## Crystals of space group R3m and their shear modulus, elastic constant C33 and formation energy

Each row is one of 11 crystals of space group R3m, and the columns give its shear modulus, elastic constant C33 and formation energy as calculated with PET-MAD-S 1.6+D3(BJ) using UPET 0.3.1.

| crystal | shear modulus (GPa) | C33 (GPa) | formation energy (eV/atom) |
|---|---|---|---|
| Lu2ScInN4 | 129.26 | 384.43 | −1.68 |
| AlGa4P5 | 49.66 | 169.19 | −0.56 |
| AlGa3TlAs5 | 34.50 | 129.07 | −0.34 |
| AlGa3In3As7 | 32.52 | 124.69 | −0.40 |
| AlIn6As7 | 25.84 | 111.07 | −0.39 |
| In5As3P2 | 25.90 | 110.45 | −0.36 |
| Mg7Se3S4 | 18.67 | 86.71 | −1.61 |
| Hg5Se2S3 | 12.26 | 82.69 | −0.25 |
| Cd4HgTe3Se2 | 13.15 | 68.54 | −0.53 |
| KGaTeS | 15.96 | 59.37 | −0.85 |
| ZnSnSe2 | 18.03 | 43.36 | −0.51 |

Where the shear modulus is higher, the elastic constant C33 is usually higher too. Hg5Se2S3 and ZnSnSe2 break the rule: ZnSnSe2 has a higher shear modulus (18.03 GPa against 12.26 GPa) and still a lower elastic constant C33 (43.36 GPa against 82.69 GPa). Start with the extremes: the shear modulus is highest for Lu2ScInN4, at 129.26 GPa, and lowest for Hg5Se2S3, at 12.26 GPa. Take the 4 crystals that contain indium. Their mean shear modulus is 53.38 GPa, against 23.18 GPa for the others.